Calculated with PBE in GPAW 26.7.0, the density of states near the Fermi level, formation energy and mean nearest-neighbour distance of 8 crystals of space group C2/m are collected in the table below. From the formula alone follows the mean atomic mass, which is therefore not a calculated quantity.

| crystal | DOS within 0.2 eV of the Fermi level (states/eV per atom) | formation energy (eV/atom) | mean nearest-neighbour distance (Å) | mean atomic mass (u) |
|---|---|---|---|---|
| CrW7 | 0.52 | 0.041 | 2.717 | 167 |
| Pt2RuTe6 | 0.45 | -0.312 | 2.671 | 140 |
| In3Pb2 | 0.49 | 0.004 | 3.388 | 152 |
| LaYRu4P4 | 0.42 | -1.017 | 2.503 | 76 |
| Pt3Te2Se4 | 0.29 | -0.371 | 2.582 | 128 |
| CoGe | 0.58 | -0.205 | 2.400 | 66 |
| WMoSi4 | 0.09 | -0.410 | 2.611 | 65 |
| Nb2W2Mo | 0.51 | -0.074 | 2.768 | 130 |

Taken over the whole table, a higher formation energy is mostly found together with a higher density of states near the Fermi level. With a density of states near the Fermi level of 0.58 states/eV per atom, CoGe exceeds In3Pb2 (0.49 states/eV per atom) in this respect, yet the formation energy of CoGe, -0.205 eV/atom, is lower than that of In3Pb2, 0.004 eV/atom. Among these crystals, CoGe has the highest density of states near the Fermi level, at 0.58 states/eV per atom, while WMoSi4 has the lowest, at 0.09 states/eV per atom.